Calculated density and volume per atom for crystals of space group P3m1

Below, density and volume per atom for 17 crystals of space group P3m1. All of it was calculated in VASP at the PBEsol level.

```
crystal     density (g/cm³)  volume per atom (Å³)
Cd8Te3Se5              5.72                30.415
Zn5SnTe6               5.57                30.085
Ga2InSb2P              5.33                27.474
Cd4Hg2SeS5             5.89                25.589
Zn3CdSe2S2             4.98                22.131
HfNbSi                 8.97                18.470
MoGeSnC                6.91                17.984
SnPb3C4                9.27                17.653
Y4AlInN6               4.99                16.119
GaIn2N3                6.69                14.120
LaLuY2O6               7.15                13.645
ScAlBiN3               7.52                11.887
HfNb2CN2              10.19                10.984
YAl4BN6                3.75                10.778
MnFeCo                 9.35                10.044
Al2GaBN4               4.12                 9.602
FeCoO2                 6.55                 9.297
```

Plot density against volume per atom for this set and you get a scatter without an obvious trend. To get the density, divide the mean atomic mass in u by the volume per atom in Å³, then multiply by 1.6605 to convert to g/cm³. The 3 crystals that contain carbon have a mean density of 8.79 g/cm³. For the others it is 6.18 g/cm³. With volume per atom values of 10.984 Å³ and 10.778 Å³, HfNb2CN2 and YAl4BN6 are close. Their densities, 10.19 g/cm³ and 3.75 g/cm³, are far apart. HfNb2CN2 has the highest density in the table, 10.19 g/cm³, while YAl4BN6 has the lowest, 3.75 g/cm³.